This table gives 11 films with (001) faces and their surface energy and density of states near the Fermi level. All values come from PBE calculations run in CP2K.

| crystal | crystal structure | film | surface energy (J/m²) | DOS within 0.2 eV of the Fermi level (states/eV per atom) |
|---|---|---|---|---|
| PdGe(001) | Pnma | 9.5 Å | 1.174 | 0.509 |
| Zr(001) | fcc | 9.1 Å | 1.412 | 1.881 |
| NiPdSi2(001) | P2_1/m | 5.9 Å | 1.681 | 0.544 |
| PdWSi(001) | Pnma | 3.7 Å | 1.695 | 0.610 |
| TiC(001) | rock salt | 4.3 Å | 1.834 | 0.208 |
| Ti2NbN3(001) | Immm | 18.3 Å | 2.456 | 0.443 |
| FeB(001) | Pnma | 6.0 Å | 2.651 | 0.587 |
| Co2C(001) | Pnnm | 5.7 Å | 2.791 | 1.651 |
| Hf2TiN3(001) | Immm | 14.2 Å | 2.941 | 0.531 |
| Mo(001) | bcc | 4.7 Å | 3.485 | 2.169 |
| V2B3(001) | Cmcm | 7.5 Å | 3.681 | 0.404 |

Among these crystals, the density of states near the Fermi level is highest for Mo(001) and lowest for TiC(001). The values are 2.169 states/eV per atom and 0.208 states/eV per atom. In this table, the density of states near the Fermi level and the surface energy show no clear relation. The 3 crystals that contain titanium have a mean density of states near the Fermi level of 0.394 states/eV per atom. The others have a mean of 1.044 states/eV per atom.